## Films with (110) faces: work function, density of states near the Fermi level and surface energy

For 8 films with (110) faces I ran LDA calculations in VASP to get the work function, density of states near the Fermi level and surface energy. The values are in the table.

\begin{tabular}{lrrrrr}
\hline
crystal & crystal structure & film & work function (eV) & DOS within 0.2 eV of the Fermi level (states/eV per atom) & surface energy (J/m²) \\
\hline
Li(110) & fcc & 6.1 Å & 3.15 & 0.58 & 0.592 \\
AlAu2(110) & I4/mmm & 11.7 Å & 4.99 & 0.24 & 0.990 \\
LaSe(110) & rock salt & 12.7 Å & 2.68 & 0.54 & 1.089 \\
HgPd(110) & P4/mmm & 12.7 Å & 4.85 & 0.28 & 1.173 \\
CoNiSiGe(110) & P4mm & 6.6 Å & 4.96 & 0.66 & 1.333 \\
MnCrGa2(110) & Heusler & 8.2 Å & 4.98 & 0.94 & 1.848 \\
ZrN(110) & rock salt & 4.8 Å & 3.44 & 0.59 & 3.179 \\
Mo(110) & bcc & 8.8 Å & 4.92 & 0.94 & 3.252 \\
\hline
\end{tabular}

The surface energy and the density of states near the Fermi level tend to rise together in this table, although a few rows break the pattern. I note HgPd(110) as an exception. Against Li(110), it has the higher surface energy (1.173 J/m² against 0.592 J/m²), while its density of states near the Fermi level is lower (0.28 states/eV per atom against 0.58 states/eV per atom).